The defect formation energy, maximum shift of a host atom and gap between filled and empty levels of point defects in crystals that contain oxygen

The table below lists the defect formation energy, maximum shift of a host atom and gap between filled and empty levels of 14 point defects in crystals that contain oxygen. All values were calculated with LDA in the unnamed code.

```
crystal    crystal structure                                                                        defect  defect formation energy (eV)  max. shift of a host atom (Å)  gap between filled and empty levels (eV)
AlGaO3                   R3c                                           Ga-on-Al antisite, cell of 40 atoms                         3.180                          0.060                                      4.17
MgSiO3                   R-3                                           Si-on-Mg antisite, cell of 40 atoms                         6.031                          0.193                                      2.91
YAl3O6                    R3                                     O vacancy (4-fold site), cell of 39 atoms                         7.069                          0.146                                      2.25
ZrTi3O8                 Cmmm                             Zr-on-Ti antisite (site 1 of 2), cell of 48 atoms                        -0.857                          0.128                                      2.04
La2O3                   C2/m  La interstitial, −2.4% biaxial strain in the (10-10) plane, cell of 31 atoms                        14.071                          0.229                                      0.00
Zr2HfTiO8                I-4                                                  Ti vacancy, cell of 47 atoms                        16.206                          0.288                                      0.00
TiO2                P4_2/mnm                                              H interstitial, cell of 25 atoms                        -0.026                          0.275                                      0.00
Al3GaO6                   R3                                             Li interstitial, cell of 41 atoms                         2.179                          0.300                                      0.00
CeO2                I4_1/amd                                              F interstitial, cell of 31 atoms                        -1.209                          0.483                                      0.00
Sr2HfSnO6               C2/m                                                  Sr vacancy, cell of 29 atoms                         9.735                          0.301                                      0.00
CrAuO2                  C2/m                                                  Cr vacancy, cell of 31 atoms                         3.136                          0.195                                      0.00
ScZnInO4                 R3m                                                  Sc vacancy, cell of 27 atoms                        12.790                          0.420                                      0.00
Ta3NbO10                  Pm                                    O vacancy (site 3 of 10), cell of 27 atoms                         6.315                          0.319                                      0.00
Ba2I2O                  Ibam                                             Li interstitial, cell of 31 atoms                         1.012                          0.234                                      0.00
```

The defect formation energy does not follow the maximum shift of a host atom in any evident way. Similar maximum shifts of a host atom need not mean similar defect formation energies. For the Li interstitial in Al3GaO6 and the Sr vacancy in Sr2HfSnO6 the maximum shift of a host atom is 0.300 Å and 0.301 Å, while the defect formation energy is 2.179 eV and 9.735 eV. Of all crystals in the table, the Ti vacancy in Zr2HfTiO8 has the highest defect formation energy, at 16.206 eV. The lowest defect formation energy belongs to the F interstitial in CeO2, at -1.209 eV. The defects are neutral. Their energies refer to atoms exchanged with the pure elements.